Below you find the band gap, mean nearest-neighbour distance, density and formation energy of 8 crystals that contain sulfur. None of these values were measured. They were calculated with LDA in SIESTA. Band gaps from LDA are usually on the small side. Measurements tend to give larger values. With LDA, calculated volumes are usually slightly below measured ones. This makes the densities slightly too high. Keep one limit in mind. These calculations do not show whether all of these crystals can be made. Some are known only on paper.

| crystal | band gap (eV) | mean nearest-neighbour distance (Å) | density (g/cm³) | formation energy (eV/atom) |
|---|---|---|---|---|
| Cu2SeS (P3m1) | 0.000 | 2.25 | 5.67 | -0.133 |
| TaNb3S8 (P2/m) | 0.000 | 2.41 | 5.42 | -1.194 |
| MoSnS4 (Pmmn) | 0.000 | 2.43 | 4.89 | -0.543 |
| Al4TeSe2S (R3m) | 0.626 | 2.47 | 3.57 | -0.655 |
| ReWTe2S2 (Pm) | 0.000 | 2.48 | 8.86 | -0.453 |
| MgCd2SeS2 (P3m1) | 1.501 | 2.48 | 4.42 | -0.905 |
| Zr2SeS3 (P3m1) | 0.261 | 2.56 | 4.56 | -1.713 |
| Mg2Sn2SeS3 (Cm) | 0.555 | 2.70 | 4.48 | -0.999 |

MgCd2SeS2 and Mg2Sn2SeS3 make an instructive pair. The density is 4.42 g/cm³ for MgCd2SeS2 and 4.48 g/cm³ for Mg2Sn2SeS3. The band gap, however, is 1.501 eV for MgCd2SeS2 and 0.555 eV for Mg2Sn2SeS3. A pattern appears when we sort by density. As the density becomes higher, the band gap mostly becomes smaller. Some crystals may break the pattern. Not every crystal follows this trend. Compare MgCd2SeS2 with Al4TeSe2S. MgCd2SeS2 has the higher density of the two, 4.42 g/cm³ against 3.57 g/cm³. Yet its band gap is larger, 1.501 eV against 0.626 eV. Take the 5 crystals that contain selenium. Their band gap averages 0.589 eV. The other crystals average 0.000 eV.